# Minimum direct gap and ionisation energy of sheets that contain tungsten

This table holds minimum direct gap and ionisation energy of 8 sheets that contain tungsten. Each value is a PBE0@PBE result from GPAW. Before these calculations, all structures had been relaxed with rev-vdW-DF2.

```
crystal	form	minimum direct gap (eV)	ionisation energy (eV)
WTe2	single layer	2.339	5.23
WMoTe4	single layer	2.257	5.26
W2SeS3	4 layers	2.688	5.37
WMoTe2Se2	single layer	2.397	5.39
WSe2	4 layers	2.837	5.44
WS2	2 layers	3.014	5.95
WMoS4	single layer	2.999	6.39
WO2	turned 180°, O over W	3.136	6.96
```

The minimum direct gap ranges from 2.257 eV for WMoTe4 to 3.136 eV for WO2. Sorting by minimum direct gap brings out a trend. A larger minimum direct gap generally means a higher ionisation energy.

WTe2 and WMoTe4 go against this. WTe2 has the larger minimum direct gap (2.339 eV against 2.257 eV), yet its ionisation energy is lower: 5.23 eV against 5.26 eV. Averaged over the 3 crystals that contain tellurium, the minimum direct gap comes to 2.331 eV. Over the others it comes to 2.935 eV.